Computed maximum gap near the Fermi level and maximum atomic spin moment for a set of point defects in crystals that contain oxygen

Below are 10 point defects in crystals that contain oxygen. For each one, VASP calculations at the HSE06 level give the maximum gap near the Fermi level and maximum atomic spin moment shown. A separate PBEsol relaxation fixed the crystal structures before this step.

| crystal | crystal structure | defect | max. gap near the Fermi level (eV) | max. spin moment of an atom (μB) |
|---|---|---|---|---|
| V2Pb3O8 | C2 | Bi-doped, cell of 26 atoms | 2.84 | 0.47 |
| BaTiO3 | R3m | Rh-doped, cell of 35 atoms | 1.59 | 0.66 |
| Mn3O4 | I4_1/amd | Cr-doped, cell of 28 atoms | 1.06 | 4.42 |
| LaAlO3 | R-3c | Nb-doped, cell of 40 atoms | 2.84 | 1.53 |
| NaSbO3 | R-3 | Sb vacancy, cell of 39 atoms | 1.28 | 0.68 |
| Ba4Ta2O9 | P6_3/m | Ba vacancy (site 3 of 3), cell of 29 atoms | 4.78 | 0.27 |
| NiO | R-3m | Rh-doped, cell of 28 atoms | 2.20 | 1.65 |
| Ba2SiO4 | Pnma | N-doped, cell of 28 atoms | 2.81 | 0.55 |
| ScAl2InO6 | R3 | Sc vacancy, cell of 39 atoms | 3.20 | 0.59 |
| LuNbSi2O8 | I-4m2 | Ga-doped, cell of 36 atoms | 3.47 | 0.22 |

The maximum atomic spin moment ranges from 0.22 μB for Ga-doped LuNbSi2O8 up to 4.42 μB for Cr-doped Mn3O4. In general, a larger maximum atomic spin moment goes with a smaller maximum gap near the Fermi level in this table. The tendency breaks for Nb-doped LaAlO3 and Rh-doped BaTiO3. With 1.53 μB against 0.66 μB, the maximum atomic spin moment of Nb-doped LaAlO3 is larger, yet its maximum gap near the Fermi level (2.84 eV) is larger than that of Rh-doped BaTiO3 (1.59 eV).